I ran PET-OMat-S calculations in UPET 0.3.1 for 16 crystals that contain magnesium. The table gives their elastic constant C11 and Poisson's ratio.

```
crystal      structure  C11 (GPa)  Poisson's ratio
Mg2TiGeO6           R3        311            0.283
Y2MgC2           P-6m2        126            0.376
MgHgS2          P4/mmm        116            0.300
CaMg2As2         P-3m1         99            0.210
MgZn2SeS2         P3m1         99            0.315
MgTiSe3            R-3         94            0.311
Mg7Pd3           Im-3m         83            0.359
MgZnCd2S4          I-4         74            0.332
LuYMgAl          F-43m         73            0.240
MgInAg2        Heusler         73            0.394
KMgP            P4/nmm         72            0.219
Mg5Se4S            R3m         71            0.347
Mg6Sb3As          R-3m         67            0.270
KMgAs           P4/nmm         63            0.223
Mg2Cd4Te3S3       P3m1         62            0.345
CeMg         CsCl type         35            0.229
```

The highest elastic constant C11 belongs to Mg2TiGeO6, with 311 GPa. The lowest belongs to CeMg, with 35 GPa. Sorting by elastic constant C11 doesn't bring the Poisson's ratio into any clear order. KMgP and Mg5Se4S have nearly the same elastic constant C11, 72 GPa and 71 GPa. Their Poisson's ratio differs clearly, 0.219 against 0.347. Not all of these crystals are known to be makeable. Calculations of this kind cannot settle that. Some exist only on paper.